# Electron affinity and ionisation energy calculated for single layers that contain selenium

Calculated values of the electron affinity and ionisation energy are reported for 12 single layers that contain selenium. GPAW 26.7.0 was used throughout, with LDA as the method. The atomic positions and cell parameters had been optimized with PBE before these calculations were performed.

```
crystal       electron affinity (eV)  ionisation energy (eV)
SnSeS                          5.640                    6.34
MnPtSe2S2                      5.622                    5.86
Bi4Se3S3                       5.586                    6.33
ZrSeS                          5.584                    6.06
Bi2Sb2Se3S3                    5.546                    6.02
MnPtSe4                        5.485                    5.59
InSbSe3                        5.470                    5.61
Sb4Se3S3                       5.425                    5.83
Bi2Sb4Te3Se6                   5.161                    5.79
Bi2As4Te3Se6                   5.150                    5.77
As4Se3S3                       5.143                    5.78
Bi6Te6SeS2                     4.899                    5.69
```

In most cases, the ionisation energy is higher where the electron affinity is larger. A deviation is observed for MnPtSe4 compared with As4Se3S3. Its electron affinity is larger (5.485 eV against 5.143 eV), but its ionisation energy (5.59 eV) is lower than that of As4Se3S3 (5.78 eV). The ionisation energy ranges from 5.59 eV for MnPtSe4 to 6.34 eV for SnSeS.